**Computed formation energy and volume per atom of crystals that contain iodine**

The table lists 12 crystals that contain iodine with their formation energy and volume per atom. We calculated these values with MS2, using GPAW. The mean atomic mass follows from the composition. It is not an output of the calculations.

| crystal | formation energy (eV/atom) | mean atomic mass (u) | volume per atom (Å³) |
|---|---|---|---|
| Na4H3I (Pm-3m) | -0.3566 | 27.7 | 22.30 |
| AgI (rock salt) | -0.1952 | 117.4 | 27.75 |
| CuAgI2 (P-4m2) | -0.1712 | 106.3 | 30.50 |
| Na4HI3 (Pm-3m) | -1.0476 | 59.2 | 30.78 |
| CaMgAsI (Pmm2) | -0.9525 | 66.6 | 36.60 |
| Na3LiI4 (P-43m) | -1.3867 | 72.9 | 41.09 |
| Cs4IBr3 (Im-3m) | -1.8881 | 112.3 | 43.03 |
| Cs4I3Br (Im-3m) | -1.7904 | 124.0 | 47.45 |
| TlPbI3 (cubic perovskite) | -0.5544 | 158.5 | 48.50 |
| NaPbI3 (cubic perovskite) | -0.8151 | 122.2 | 48.66 |
| RbPbI3 (cubic perovskite) | -1.0967 | 134.7 | 49.33 |
| CsPbI3 (cubic perovskite) | -1.1665 | 144.2 | 49.76 |

At 49.76 Å³, CsPbI3 shows the largest volume per atom of the set. Na4H3I shows the smallest, with 22.30 Å³. We observe a positive trend between the mean atomic mass and the volume per atom. Exceptions may occur. Compare AgI with CaMgAsI. The mean atomic mass is higher for AgI (117.4 u against 66.6 u). The volume per atom is smaller for AgI (27.75 Å³ against 36.60 Å³). The 4 crystals that contain lead have a mean volume per atom of 49.06 Å³. The remaining crystals average 34.94 Å³.